Below are calculated values for 10 films with (11-20) faces. The table gives the band gap and surface energy, computed with LDA in GPAW 26.7.0.

```
crystal         crystal structure    film  band gap (eV)  surface energy (J/m²)
Pb2SeS(11-20)                 R3m   4.2 Å           1.52                  0.345
Na2BrCl(11-20)               R-3m   4.0 Å           4.06                  0.350
SrLaGe4(11-20)             P6/mmm   8.7 Å           0.00                  0.691
MgAg(11-20)                  R-3m   7.5 Å           0.00                  1.039
AlP(11-20)              NiAs type  10.7 Å           0.00                  1.115
ZnPd(11-20)                  R-3m   4.2 Å           0.00                  1.734
CoPdO2(11-20)                R-3m   8.4 Å           0.00                  1.996
VBC(11-20)                  P-6m2   4.1 Å           0.00                  2.248
MgB2(11-20)                P6/mmm   7.6 Å           0.00                  2.786
TaMoC2(11-20)               P-6m2   8.8 Å           0.00                  3.463
```

As a tendency, the band gap is smaller in crystals whose surface energy is higher. An exception to the trend: Na2BrCl(11-20) has a higher surface energy than Pb2SeS(11-20) (0.350 J/m² against 0.345 J/m²), but a larger band gap (4.06 eV against 1.52 eV). A similar surface energy does not mean a similar band gap. Pb2SeS(11-20) has 0.345 J/m² and Na2BrCl(11-20) has 0.350 J/m², but their band gaps are 1.52 eV and 4.06 eV.